Calculated lattice parameter a and density for crystals of space group P-4m2

What follows is a table of lattice parameter a and density for 8 crystals of space group P-4m2, computed with CHGNet 0.3.0+D3(BJ) in the chgnet package. The mean atomic mass column did not need any calculation, since it comes straight from the chemical formula.

| crystal | mean atomic mass (u) | a (Å) | density (g/cm³) |
|---|---|---|---|
| NbAlO4 | 31 | 3.40 | 5.08 |
| AlInP2 | 51 | 4.02 | 3.81 |
| ZrHfO4 | 56 | 3.60 | 8.22 |
| Zn2SeS | 60 | 3.90 | 4.79 |
| Cd2SeS | 84 | 4.25 | 5.18 |
| CdHgS2 | 94 | 4.17 | 6.11 |
| ZnCoTe2 | 95 | 4.07 | 6.43 |
| MgHgI4 | 122 | 4.36 | 5.18 |

- There is a tendency for a higher mean atomic mass to go with a larger lattice parameter a. It is a tendency, not a strict rule.
- An example that does not fit is ZnCoTe2, whose mean atomic mass of 95 u is higher than the 84 u of Cd2SeS, while its lattice parameter a, at 4.07 Å, is smaller than the 4.25 Å of Cd2SeS.
- The lattice parameter a is largest for MgHgI4 (4.36 Å) and smallest for NbAlO4 (3.40 Å).